Selenium-doped crystals: distance to the site's neighbours, density of states near the Fermi level and change in volume per atom

This screening covers 9 selenium-doped crystals. For each crystal, the distance to the site's neighbours, density of states near the Fermi level and change in volume per atom were computed at the r2SCAN level using the unnamed plane-wave code.

| crystal | crystal structure | defect | mean distance to neighbours (Å) | DOS within 0.4 eV of the Fermi level (states/eV per atom) | change in volume (%) |
|---|---|---|---|---|---|
| TiC | rock salt | Se-doped, cell of 54 atoms | 2.3689 | 0.17 | 2.5 |
| AuSnSb | P2_13 | Se-doped, cell of 24 atoms | 2.7610 | 0.35 | -0.6 |
| Ir3S8 | R-3 | Se-doped, cell of 33 atoms | 2.4204 | 0.25 | 1.0 |
| ScS | rock salt | Se-doped, cell of 32 atoms | 2.7222 | 0.54 | 1.0 |
| Ti2N | I4_1/amd | Se-doped, cell of 30 atoms | 2.3334 | 0.51 | 5.1 |
| NbO | Pm-3m | Se-doped, cell of 24 atoms | 2.4128 | 0.38 | 5.4 |
| ReB2 | P6_3/mmc | Se-doped, cell of 24 atoms | 2.0941 | 0.15 | 5.0 |
| Zr5Te4 | I4/m | Se-doped, cell of 27 atoms | 2.8251 | 0.63 | -1.1 |
| TiS | NiAs type | Se-doped, cell of 36 atoms | 2.5650 | 0.62 | 0.9 |

Of all crystals listed, Se-doped Zr5Te4 has the highest density of states near the Fermi level (0.63 states/eV per atom). Se-doped ReB2 has the lowest density of states near the Fermi level (0.15 states/eV per atom). Crystals with a higher density of states near the Fermi level tend to have a larger distance to the site's neighbours. The trend is not strict. An example against the trend is Se-doped Ti2N. Its density of states near the Fermi level of 0.51 states/eV per atom exceeds the 0.25 states/eV per atom of Se-doped Ir3S8. Its distance to the site's neighbours of 2.3334 Å is nonetheless smaller than that of Se-doped Ir3S8, which is 2.4204 Å.